### Crystals of three elements: calculated volumes per atom

This memo covers 17 crystals of three elements. Their volumes per atom come from PBE calculations run in VASP and are given in the table that follows. The mean atomic mass is listed for reference only. It is taken from the formula and was not calculated.

| crystal | structure | mean atomic mass (u) | volume per atom (Å³) |
|---|---|---|---|
| AlGaBi2 | R3m | 129 | 33.4 |
| Si3Pb3P8 | Pm | 68 | 25.4 |
| Sm11In9Fe4 | Cmmm | 121 | 25.4 |
| Nd5Co2As | I4/mcm | 114 | 25.0 |
| Nd2Co3Sb4 | Ibam | 106 | 21.6 |
| AlMo4Se8 | F-43m | 80 | 20.9 |
| BiHS | P4/nmm | 81 | 17.2 |
| TaMo3As4 | P-6m2 | 96 | 16.7 |
| V5SiBi2 | I4/mcm | 88 | 16.3 |
| Mg2NiCu | P6_3mc | 43 | 15.7 |
| YFe2Co | R-3m | 65 | 15.2 |
| YAlN2 | P-4m2 | 36 | 14.2 |
| Zr3Hf3N8 | Imm2 | 66 | 13.5 |
| NbCuO3 | R3c | 41 | 11.4 |
| Pt3RhO8 | P2/m | 68 | 11.0 |
| ScB2N3 | C2/m | 18 | 9.1 |
| CrNiB3 | Cmcm | 29 | 7.8 |

The table shows a positive tendency between volume per atom and mean atomic mass. A larger volume per atom mostly comes with a higher mean atomic mass. Si3Pb3P8 and TaMo3As4 go against this tendency. The volume per atom of Si3Pb3P8 (25.4 Å³) is larger than that of TaMo3As4 (16.7 Å³), yet its mean atomic mass (68 u) is lower than the mean atomic mass of TaMo3As4 (96 u). Volumes from PBE tend to be slightly larger than measured ones, which makes the densities slightly too low.